The table lists formation energy, elastic constant C12 and Young's modulus for 7 crystals that contain lanthanum. All values were calculated with PBE in VASP 6.6.1.

```
crystal             formation energy (eV/atom)  C12 (GPa)  Young's modulus (GPa)
RbLaCl4 (R-3m)                         -2.2987      20.04                  25.19
LaAsO4 (I4_1/amd)                      -2.3887      32.46                  95.57
LaTl3 (Cu3Au type)                     -0.3438      34.24                  51.38
LaSb2As3 (P-6m2)                       -0.3340      41.04                  76.29
LaSc3 (Fm-3m)                           0.1003      43.61                  45.70
LaYGa2O6 (P-3m1)                       -2.6541     103.28                 150.49
LaAl2BiO6 (P4/mmm)                     -2.6669     127.57                 300.36
```

No crystal here exceeds LaSc3 in formation energy, at 0.1003 eV/atom. None falls below LaAl2BiO6, at -2.6669 eV/atom. The formation energy and the Young's modulus tend to move in opposite directions. Crystals with a higher formation energy mostly have a lower Young's modulus. LaSb2As3 goes against this trend. Its formation energy is higher than that of RbLaCl4, -0.3340 eV/atom against -2.2987 eV/atom. Yet its Young's modulus is higher, 76.29 GPa against 25.19 GPa.